### Results for crystals of three elements, minimum optical phonon frequency, band gap, volume per atom and maximum zone-centre phonon frequency without LO shift

With PBE+D3(BJ) in CP2K, the minimum optical phonon frequency, band gap, volume per atom and maximum zone-centre phonon frequency without LO shift were calculated for 8 crystals of three elements. The results are listed in the table.

| crystal | min. optical phonon at Γ (cm⁻¹) | band gap (eV) | volume per atom (Å³) | max. phonon at Γ, no LO shift (cm⁻¹) |
|---|---|---|---|---|
| In4Sb3P (P3m1) | 25.3 | 0.00 | 32.9 | 291.2 |
| ZnInAs (half-Heusler) | 107.2 | 0.00 | 23.5 | 136.2 |
| GaCuBr4 (P2/m) | -131.9 | 0.26 | 24.9 | 200.2 |
| In4Sb3As (P-4m2) | 36.4 | 0.00 | 33.7 | 196.2 |
| GaInSe2 (P-6m2) | 36.8 | 0.38 | 27.0 | 285.8 |
| Ag2HgGe (F-43m) | 65.8 | 0.00 | 18.9 | 115.3 |
| Ga2AsP (R3m) | 69.6 | 0.87 | 21.6 | 356.4 |
| AlAsO4 (P3_221) | 50.4 | 3.84 | 13.4 | 944.3 |

Of these crystals, 4 contain indium. Their mean band gap is 0.10 eV. For the others, it is 1.24 eV. On the whole, the maximum zone-centre phonon frequency without LO shift is higher in crystals whose band gap is larger. The trend is not without exceptions. One exception is GaCuBr4 compared with In4Sb3P: GaCuBr4 has the larger band gap of the two (0.26 eV against 0.00 eV), yet its maximum zone-centre phonon frequency without LO shift is lower (200.2 cm⁻¹ against 291.2 cm⁻¹). Negative values in the table stand for imaginary frequencies. Where such a value appears, the structure is not stable in the form given.